### Mean nearest-neighbour distance and net spin moment per atom for a set of films that contain oxygen

The following table summarises the mean nearest-neighbour distance and net spin moment per atom of 14 films that contain oxygen, each calculated with PBEsol as implemented in the unnamed plane-wave code.

| crystal | crystal structure | film | mean nearest-neighbour distance (Å) | net moment per atom (μB) |
|---|---|---|---|---|
| Mo3S2O4(111) | – | 8 Å, S at the surface | 2.161 | 0.20 |
| Sr2CrO4(001) | I4/mmm | 12.5 Å | 2.086 | 0.28 |
| Mg4NiO5(100) | C2/m | 17.1 Å | 2.029 | 0.20 |
| SrNiO2(001) | Cmcm | 7.4 Å | 2.001 | 0.25 |
| Ba2FeBiO6(110) | Fm-3m | 5.8 Å | 1.993 | 0.30 |
| GdNbO4(001) | I4_1/a | 11.0 Å | 1.935 | 1.17 |
| V2SO3(100) | – | 9 Å, S at the surface | 1.902 | 0.31 |
| V2O3(0001) | R-3c | 9.5 Å | 1.875 | 0.52 |
| MoSnO4(110) | I4_1md | 4.7 Å | 1.850 | 0.00 |
| NbNiO4(001) | P2/c | 7.5 Å | 1.850 | 0.17 |
| TiAlO3(11-20) | R3c | 5.0 Å | 1.844 | 0.20 |
| NiAsO4(100) | I4_1md | 9.3 Å | 1.819 | 0.13 |
| CuWO4(001) | P2/c | 5.0 Å | 1.795 | 0.17 |
| Co2As2O7(110) | C2/m | 9.9 Å | 1.760 | 0.55 |

The net spin moment per atom is largest for GdNbO4(001) (1.17 μB) and smallest for MoSnO4(110) (0.00 μB). We find no clear connection between the mean nearest-neighbour distance and the net spin moment per atom for these crystals.